Results for crystals of space group P3m1: band gap, effective electron mass and formation energy

The following table gives the band gap, effective electron mass and formation energy of 12 crystals of space group P3m1, as calculated in VASP with rSCAN. The calculations do not establish that every crystal here can be made, and a few exist only on paper.

```
crystal    band gap (eV)  electron mass (mₑ)  formation energy (eV/atom)
LaAlO3               2.8               0.411                      -3.049
CaZnSeS              2.3               0.219                      -1.389
ScAl2InN4            2.1               0.311                      -1.242
LaInO3               2.0               0.312                      -2.660
CaZnSe2              1.8               0.167                      -1.310
CdPbS2               1.4               0.422                      -0.589
InAlN2               1.4               0.177                      -0.789
LaBiTe2F2            1.2               0.281                      -2.012
CdPbTe2              1.0               0.326                      -0.395
AlIn2N3              0.7               0.118                      -0.537
HgSiPN               0.3               0.122                       0.071
In3As2P              0.3               0.024                      -0.373
```

Splitting the table by whether the crystals contain lanthanum gives 3 crystals with a mean band gap of 2.0 eV, and a mean of 1.3 eV for the rest. The band gap and the formation energy mostly move in opposite directions. A crystal with a larger band gap usually has a lower formation energy. Comparing ScAl2InN4 with LaBiTe2F2 shows an exception. The band gap of ScAl2InN4 is larger (2.1 eV against 1.2 eV), while its formation energy is higher (-1.242 eV/atom against -2.012 eV/atom). CaZnSeS and LaInO3 likewise go against the tendency. With a band gap of 2.3 eV, CaZnSeS is above LaInO3 at 2.0 eV. Even so, the formation energy of CaZnSeS is higher: -1.389 eV/atom against -2.660 eV/atom.